Maximum atomic spin moment and maximum gap near the Fermi level in point defects in crystals that contain nitrogen

Calculations with optB88-vdW in SIESTA give the maximum atomic spin moment and maximum gap near the Fermi level of the 9 point defects in crystals that contain nitrogen shown in the table. The crystal structures were relaxed beforehand with PBEsol.

| crystal | crystal structure | defect | max. spin moment of an atom (μB) | max. gap near the Fermi level (eV) |
|---|---|---|---|---|
| Al2In2PN3 | Pm | In vacancy (next to 2 N and 2 P), −2.4% biaxial strain in the (001) plane, cell of 31 atoms | 0.472 | 0.56 |
| Ge3N4 | P6_3/m | C-doped, cell of 28 atoms | 0.719 | 0.67 |
| Ga5InN6 | R3 | Ga vacancy (site 2 of 3), cell of 23 atoms | 0.642 | 0.71 |
| YAl5N6 | P3m1 | Pb-doped, cell of 36 atoms | 0.213 | 0.79 |
| ZnH4SeN2 | P2_1 | N-on-Se antisite, cell of 32 atoms | 0.819 | 1.88 |
| AlN | – | Al vacancy, sheet, cell of 31 atoms | 0.860 | 2.18 |
| Si3N4 | P6_3/m | N vacancy (site 1 of 2), cell of 41 atoms | 0.203 | 2.36 |
| Si3Ge3N8 | C2 | Ge vacancy (site 1 of 2), cell of 27 atoms | 0.584 | 2.36 |
| BN | – | B vacancy, sheet, cell of 31 atoms | 0.726 | 3.09 |

No consistent connection between maximum gap near the Fermi level and maximum atomic spin moment appears in the table. The largest maximum gap near the Fermi level, 3.09 eV, belongs to the B vacancy in BN, the smallest, 0.56 eV, to the In vacancy in Al2In2PN3.